Listed here are the volume per atom and formation energy of 12 crystals of four elements. Each value was computed with HSE06 in the unnamed plane-wave code.

| crystal | volume per atom (Å³) | formation energy (eV/atom) |
|---|---|---|
| Ga3InBAs5 (R3m) | 22.11 | -0.196 |
| Cu2HgPbTe4 (I-42m) | 31.19 | -0.214 |
| Ba2GaIn3O8 (P3) | 18.53 | -1.895 |
| Al4CoNi2Cu (Pmmm) | 11.93 | -0.509 |
| AlGa3Bi3P (Pmm2) | 28.70 | -0.104 |
| Ca2ZnWO6 (I4/m) | 11.76 | -2.466 |
| InNiAuSn (P3m1) | 19.57 | -0.224 |
| Zn2GeSnAs4 (I-4) | 24.13 | -0.249 |
| Ga2In2Bi3As (Pmm2) | 32.58 | -0.093 |
| Ba2YTaO6 (C2/m) | 15.00 | -3.295 |
| CuGeAsS (R3m) | 20.32 | -0.293 |
| Mg2CdSeS2 (Cmc2_1) | 24.68 | -1.282 |

Ga2In2Bi3As has the largest volume per atom in the table, 32.58 Å³. Ca2ZnWO6 has the smallest volume per atom, 11.76 Å³. Where the formation energy is higher, the volume per atom is mostly larger as well. Not every pair fits. For InNiAuSn the formation energy is -0.224 eV/atom, for Mg2CdSeS2 it is -1.282 eV/atom, so InNiAuSn has the higher formation energy. Its volume per atom, 19.57 Å³, is still smaller than that of Mg2CdSeS2, 24.68 Å³.